This brief covers 12 crystals with the fluorite structure. Their elastic constant C44 and heat capacity at 300 K, as listed in the table, were calculated with PET-OMAD-S in UPET.

| crystal | C44 (GPa) | isobaric heat capacity at 300 K (J/(K·mol of atoms)) |
|---|---|---|
| BaCl2 | 6.79 | 25.8 |
| PtGe2 | 9.11 | 24.6 |
| PdGe2 | 4.41 | 24.7 |
| NiGe2 | 26.78 | 24.2 |
| ScH2 | 70.17 | 10.1 |
| BaH2 | 22.33 | 15.5 |
| SrBr2 | 6.14 | 25.8 |
| LuH2 | 100.30 | 10.3 |
| HgF2 | 1.00 | 24.6 |
| VH2 | 55.49 | 9.1 |
| NiCu2 | 9.04 | 23.4 |
| SrCl2 | 9.74 | 25.0 |

In terms of elastic constant C44, LuH2 (100.30 GPa) and HgF2 (1.00 GPa) mark the two ends of the range. The table shows elastic constant C44 and heat capacity at 300 K moving in opposite directions: where the elastic constant C44 is higher, the heat capacity at 300 K is mostly lower. The tendency does not hold for BaCl2 and HgF2. Although BaCl2 has a higher elastic constant C44 (6.79 GPa, against 1.00 GPa for HgF2), its heat capacity at 300 K of 25.8 J/(K·mol of atoms) is higher than the 24.6 J/(K·mol of atoms) of HgF2. The group series NiGe2 26.78 GPa, PdGe2 4.41 GPa, PtGe2 9.11 GPa gives no uniform trend in elastic constant C44. A mean elastic constant C44 of 62.07 GPa is found for the 4 entries that contain hydrogen, as against 9.13 GPa for the others.